The table below lists the effective hole mass and effective electron mass of 11 crystals of three elements. All values were calculated with PBEsol+U in VASP. A different method, PBEsol, had been used to relax the crystal structures before these calculations were made.

\begin{tabular}{lrrr}
\hline
crystal & structure & hole mass (mₑ) & electron mass (mₑ) \\
\hline
Cu4I3Br & P-43m & 0.42 & 0.183 \\
Cu2AuCl3 & Cmc2\_1 & 1.06 & 0.345 \\
Zn5Te3Se2 & R3m & 0.25 & 0.112 \\
NaCrO2 & C2/m & 2.24 & 1.013 \\
Zn5Te4Se & I-4 & 0.22 & 0.096 \\
CrAuO2 & C2/m & 0.43 & 0.795 \\
LiCuS & P4\_2/mmc & 0.33 & 0.155 \\
Cu4IBr3 & P-43m & 0.50 & 0.188 \\
Zn7Se2S5 & I-4m2 & 0.42 & 0.168 \\
Sc3NO3 & R-3m & 0.80 & 0.616 \\
MgAl2Se4 & spinel & 0.62 & 0.355 \\
\hline
\end{tabular}

As a rule, crystals with a larger effective hole mass are seen to have a larger effective electron mass as well, although there are exceptions. An exception to this tendency is formed by Cu2AuCl3 and CrAuO2. The effective hole mass of Cu2AuCl3 is larger (1.06 mₑ against 0.43 mₑ), yet its effective electron mass (0.345 mₑ) is smaller than that of CrAuO2 (0.795 mₑ). The effective electron mass ranges from 0.096 mₑ for Zn5Te4Se to 1.013 mₑ for NaCrO2. For the 3 crystals that contain oxygen, the effective electron mass averages 0.808 mₑ. The remaining crystals average 0.200 mₑ.